## The band gap and effective hole mass of crystals of space group C2

With PBEsol in VASP, the band gap and effective hole mass were calculated for 13 crystals of space group C2. The results are listed in the table.

```
crystal      band gap (eV)  hole mass (mₑ)
LiScAs2O7              3.6             3.7
Mg3ZnC4N8              3.8             2.1
TiSnO4                 2.3             1.3
In2B3N5                2.1             0.9
Sn2SeS3                1.5             0.5
Cd4P6ICl               1.1             0.5
Sc3Ga2InN6             1.6             0.5
AlGa3Cd2S8             2.3             0.5
GeSn3Se8               1.1             0.4
Zn4Si3SnP8             1.2             0.3
Ga3InB2P6              0.9             0.3
ZnHgSnSe2S2            0.8             0.2
Al3In4As7              0.5             0.1
```

At the top of the range in effective hole mass stands LiScAs2O7, with 3.7 mₑ. At the bottom stands Al3In4As7, with 0.1 mₑ. When the crystals are compared, a larger effective hole mass is usually matched by a larger band gap. Against this tendency, the band gap of In2B3N5 (2.1 eV) is smaller than that of AlGa3Cd2S8 (2.3 eV), although In2B3N5 has a larger effective hole mass (0.9 mₑ against 0.5 mₑ).